The density of states near the Fermi level, density and volume per atom of crystals of space group R3m that contain palladium

The table below lists the density of states near the Fermi level, density and volume per atom of 7 crystals of space group R3m that contain palladium. I calculated all values with PBEsol in the unnamed plane-wave code.

<table>
<tr><th>crystal</th><th>DOS within 0.2 eV of the Fermi level (states/eV per atom)</th><th>density (g/cm³)</th><th>volume per atom (Å³)</th></tr>
<tr><td>CuAgPdSn</td><td>0.3</td><td>10.3</td><td>15.93</td></tr>
<tr><td>Cu3Pd3Sn2</td><td>0.3</td><td>10.4</td><td>14.87</td></tr>
<tr><td>In2Au2PdSb</td><td>0.4</td><td>10.7</td><td>22.11</td></tr>
<tr><td>Co3Ni3Pd</td><td>1.1</td><td>9.8</td><td>11.14</td></tr>
<tr><td>CoNi2Pd2</td><td>1.3</td><td>10.5</td><td>12.30</td></tr>
<tr><td>CoNi3Pd4</td><td>1.4</td><td>10.8</td><td>12.72</td></tr>
<tr><td>Ni4PdPt2</td><td>1.6</td><td>13.7</td><td>12.65</td></tr>
</table>

Crystals with a higher density mostly have a higher density of states near the Fermi level as well. Compare Cu3Pd3Sn2 with Co3Ni3Pd. Although Cu3Pd3Sn2 has the higher density, 10.4 g/cm³ against 9.8 g/cm³, its density of states near the Fermi level of 0.3 states/eV per atom is lower than that of Co3Ni3Pd, 1.1 states/eV per atom. Averaged over the 4 crystals that contain nickel, the density of states near the Fermi level is 1.4 states/eV per atom, compared with 0.3 states/eV per atom for the remaining crystals. In density, Cu3Pd3Sn2 and CoNi2Pd2 are nearly twins (10.4 g/cm³ and 10.5 g/cm³). In density of states near the Fermi level they are not, with 0.3 states/eV per atom for Cu3Pd3Sn2 and 1.3 states/eV per atom for CoNi2Pd2.